For 14 point defects in crystals that contain cobalt, the table gives change in volume per atom and density of states near the Fermi level. The values come from r2SCAN+rVV10 calculations that I run in the unnamed plane-wave code.

| crystal | crystal structure | defect | change in volume (%) | DOS within 0.4 eV of the Fermi level (states/eV per atom) |
|---|---|---|---|---|
| CoPtO2 | R-3m | 14.3% Ag | 0.94 | 0.1 |
| FeCo2Ge | Heusler | Sn-doped, cell of 32 atoms | 1.79 | 0.3 |
| YGa5Co | P4/mmm | Ni-doped, cell of 28 atoms | 0.25 | 0.3 |
| Al8CoCuRu2 | P4/mmm | Fe-doped, cell of 48 atoms | -0.84 | 0.3 |
| Al3Co | P4/mmm | Mn-doped, cell of 32 atoms | 1.06 | 0.4 |
| TaAlCoRu | P4mm | Ni-doped, cell of 32 atoms | -0.65 | 0.6 |
| Fe4Co3Ni | Im-3m | Zn-doped, cell of 32 atoms | 0.79 | 0.6 |
| Hf3Co2Si3 | Cmcm | 16.7% Ti | -1.50 | 0.7 |
| CoNiCu2 | Cm | Ir-doped, cell of 24 atoms | 1.62 | 0.7 |
| Co | hcp | Ir-doped, cell of 36 atoms | 1.43 | 0.8 |
| V3Co | Pm-3n | Nb-doped, cell of 32 atoms | 1.36 | 0.9 |
| CoRh | R-3m | Ag-doped, cell of 32 atoms | 0.86 | 1.0 |
| V7Co | Im-3m | Mo-doped, cell of 32 atoms | 0.58 | 1.2 |
| TiCo2 | cubic Laves | Hf-doped, cell of 24 atoms | 1.30 | 1.3 |

Between the change in volume per atom and the density of states near the Fermi level, this table shows no clear relation. Sn-doped FeCo2Ge has the largest change in volume per atom in the table, 1.79 %, and Hf3Co2Si3 with 16.7% Ti the smallest, -1.50 %.